# The minimum optical phonon frequency, shear modulus and formation energy of crystals that contain magnesium

Calculations with PBEsol in VASP give the minimum optical phonon frequency, shear modulus and formation energy for each of the 11 crystals that contain magnesium in the table.

```
crystal     structure  min. optical phonon at Γ (cm⁻¹)  shear modulus (GPa)  formation energy (eV/atom)
Mg3GaAs         Pm-3m                          −109.73                   15                       0.083
MgZnCd2Te4       P3m1                            23.55                   14                      −0.474
MgHg2S3          Imm2                            27.82                   16                      −0.581
Mg3CdTeS3        P3m1                            33.10                   15                      −1.033
MgZnSe2        Pmn2_1                            51.96                   20                      −0.927
MgNiF4           Cmmm                            72.45                   46                      −2.601
MgTiNi2Bi2        R3m                            77.19                   52                      −0.307
MgCuPdSn        F-43m                            93.29                   31                      −0.402
MgTe        NiAs type                            94.09                   23                      −0.841
CaMgC2O6          R-3                           150.76                   46                      −2.257
Mg4ZnO5          I4/m                           195.50                  113                      −2.541
```

There is a general trend in the table. When the minimum optical phonon frequency is higher, the shear modulus is in most cases higher as well. Compare MgTe with MgNiF4: the minimum optical phonon frequency is higher for MgTe (94.09 cm⁻¹) than for MgNiF4 (72.45 cm⁻¹), while the shear modulus of MgTe (23 GPa) is lower than that of MgNiF4 (46 GPa). This is an exception to the tendency. The highest shear modulus belongs to Mg4ZnO5, at 113 GPa. The lowest shear modulus belongs to MgZnCd2Te4, at 14 GPa.

In the table of phonon frequencies, a negative value marks an imaginary frequency. Such a frequency shows that the structure is not stable in this form.